**Calculated volume per atom and degree of spin polarisation near the Fermi level for crystals of space group P4/mmm**

This table holds calculated values of the volume per atom and degree of spin polarisation near the Fermi level for 9 crystals of space group P4/mmm. The calculations were done in VASP 6.6.1 at the PBE level.

| crystal | volume per atom (Å³) | degree of spin polarisation (%) |
|---|---|---|
| TiMnPb2O6 | 12.07 | 92.2 |
| NdSn2Pb | 28.14 | 69.7 |
| Ca2FeSbO6 | 12.32 | 63.7 |
| FeSn2 | 20.67 | 44.3 |
| SrCaFe2O6 | 11.13 | 31.1 |
| BeFeNi2 | 10.08 | 24.0 |
| MnNi2Mo | 12.66 | 18.6 |
| Ti4NiIr5 | 14.69 | 6.0 |
| Fe2PdIr | 13.57 | 2.6 |

If we compare the degree of spin polarisation near the Fermi level with the volume per atom, no consistent pattern appears for these crystals. The degree of spin polarisation near the Fermi level ranges from 2.6 % for Fe2PdIr up to 92.2 % for TiMnPb2O6. The mean degree of spin polarisation near the Fermi level is 62.3 % among the 3 crystals that contain oxygen and 27.5 % among the rest.